## Crystals of space group I-4 that contain tellurium: shear modulus, longitudinal speed of sound and band gap

Below are the shear modulus, longitudinal speed of sound and band gap of 7 crystals of space group I-4 that contain tellurium. Each value comes from a PBEsol calculation carried out in the unnamed code. As is usual for PBEsol, the calculated band gaps are likely to be somewhat smaller than the measured values.

```
crystal      shear modulus (GPa)  longitudinal speed of sound (km/s)  band gap (eV)
CuAgHgSiTe4                   18                                 3.4          0.000
LiCuHgPbTe4                   11                                 2.7          0.000
BeCu2GeTe4                    29                                 4.0          0.000
AlGaCu2Te4                    26                                 4.0          0.653
Ga2CdTe4                      17                                 3.0          1.127
MgGa2Te4                      16                                 3.1          1.314
BeTeO4                        17                                 3.5          2.780
```

Crystals with a higher shear modulus tend to have a higher longitudinal speed of sound as well. One exception is CuAgHgSiTe4, which has a higher shear modulus than BeTeO4 (18 GPa against 17 GPa) but a lower longitudinal speed of sound (3.4 km/s against 3.5 km/s).